# Crystals that contain tellurium: band gap and volume per atom

This entry collects the band gap and volume per atom of 15 crystals that contain tellurium. The values are results of r2SCAN+D4 calculations performed with VASP. The mean atomic mass given in the table is determined by the composition alone and does not derive from the calculations.

| crystal | band gap (eV) | mean atomic mass (u) | volume per atom (Å³) |
|---|---|---|---|
| MgCdTe2 (P-4m2) | 2.04 | 97.98 | 34.09 |
| BiSbTe3 (R-3m) | 0.50 | 142.71 | 34.15 |
| Cd2HgTe3 (P3m1) | 0.42 | 134.70 | 34.94 |
| BiTe (P-3m1) | 0.00 | 168.29 | 35.10 |
| Sb2TeS2 (R3m) | 0.84 | 87.05 | 26.96 |
| Rb3TeF (Pm-3m) | 2.83 | 80.60 | 33.42 |
| AgTe2Se (I4/mmm) | 0.00 | 110.51 | 25.49 |
| AgInTe2 (P4/mmm) | 0.00 | 119.47 | 26.85 |
| MgTe (wurtzite) | 3.21 | 75.95 | 33.35 |
| ZnTe (zinc blende) | 1.86 | 96.49 | 28.19 |
| Sb2TeSeS (Pm) | 0.63 | 96.43 | 28.10 |
| TeBr2 (rutile) | 1.00 | 95.80 | 42.83 |
| Bi2Te2S (R-3m) | 0.64 | 141.04 | 32.11 |
| AlGaIn2Te2Se2 (Pm) | 0.78 | 92.44 | 30.36 |
| Na3TeF (Pm-3m) | 3.13 | 43.11 | 20.06 |

The mean band gap is 0.38 eV for the 3 crystals that contain bismuth, as against 1.40 eV for the rest of the table. A tendency is apparent: the mean atomic mass is mostly lower in those crystals where the band gap is larger. The tendency does not hold for MgCdTe2 and AlGaIn2Te2Se2. With a band gap of 2.04 eV, MgCdTe2 lies above AlGaIn2Te2Se2 at 0.78 eV, yet the mean atomic mass of MgCdTe2 is higher, with 97.98 u against 92.44 u. The same irregularity appears in the comparison of BiSbTe3 with AgTe2Se. Here the band gap of BiSbTe3 (0.50 eV) is larger than that of AgTe2Se (0.00 eV), and yet the mean atomic mass of BiSbTe3 is higher, 142.71 u against 110.51 u.